**Computed mean nearest-neighbour distance, density of states near the Fermi level and maximum atomic spin moment of crystals that contain platinum**

We calculated mean nearest-neighbour distance, density of states near the Fermi level and maximum atomic spin moment for 8 crystals that contain platinum. The runs used r2SCAN+rVV10 in VASP 6.6.1. Results are in the table. Unlike the other columns, mean atomic mass is not a calculated value. It is set by the formula.

```
crystal,mean nearest-neighbour distance (Å),mean atomic mass (u),DOS within 0.2 eV of the Fermi level (states/eV per atom),max. spin moment of an atom (μB)
VPtS4 (P2/m),2.38,62,0.421,1.3
VPt2S6 (C2/m),2.39,70,0.399,1.4
VPtSe2S2 (P-3m1),2.46,78,0.499,1.5
VPtSe4 (P-3m1),2.52,94,0.429,1.6
VPt2Se6 (C2/m),2.52,102,0.365,1.7
VPt2Te6 (C2/m),2.70,134,0.343,2.0
VPt3 (Cu3Au type),2.75,159,0.944,1.7
MnPt3 (Cu3Au type),2.76,160,0.702,4.0
```

The maximum atomic spin moment ranges from 1.3 μB for VPtS4 to 4.0 μB for MnPt3. The trend is positive. Crystals whose mean atomic mass is higher usually show a larger maximum atomic spin moment.

VPt3 and VPt2Te6 go against this. VPt3 has the higher mean atomic mass (159 u against 134 u), yet its maximum atomic spin moment is smaller: 1.7 μB against 2.0 μB. Moving down the group in VPt2S6 1.4 μB, VPt2Se6 1.7 μB, VPt2Te6 2.0 μB, the maximum atomic spin moment increases every time. A similar mean atomic mass does not mean a similar maximum atomic spin moment. VPt3 and MnPt3 show 159 u and 160 u, but 1.7 μB and 4.0 μB. Mean maximum atomic spin moment: 1.4 μB for the 3 crystals that contain sulfur, 2.2 μB for the rest.